Below are the density and mean nearest-neighbour distance for 8 crystals of space group Cmmm that contain selenium, calculated with PET-OMAD-S as implemented in UPET 0.3.1. The mean atomic mass given in the table is derived from the formula alone.

```
crystal      mean atomic mass (u)  density (g/cm³)  mean nearest-neighbour distance (Å)
Pb3SeS2                       127            7.942                                2.963
Bi4TeSeO4                     111            9.641                                2.526
NbWSe4                         99            7.570                                2.500
TeSe3                          91            6.357                                2.866
ZrSnSe4                        88            5.498                                2.639
Na3BiSe4                       74            4.907                                2.901
Mg3ZnTe2Se2                    69            5.066                                2.752
Mg3ZnSe4                       57            4.767                                2.684
```

On the whole, a higher density goes along with a higher mean atomic mass in this set. One pair that goes against the trend is Bi4TeSeO4 and Pb3SeS2. The density is 9.641 g/cm³ for Bi4TeSeO4 and 7.942 g/cm³ for Pb3SeS2, while the mean atomic mass is 111 u and 127 u, so the mean atomic mass of Bi4TeSeO4 is lower despite its higher density. Even with heavier atoms, Pb3SeS2 is less dense than Bi4TeSeO4, because the atoms in Pb3SeS2 take up more room (26.647 Å³ per atom against 19.058 Å³). Density is mean atomic mass divided by volume per atom, so the volume difference is what decides it. Of all the entries, Bi4TeSeO4 shows the highest density (9.641 g/cm³) and Mg3ZnSe4 the lowest (4.767 g/cm³).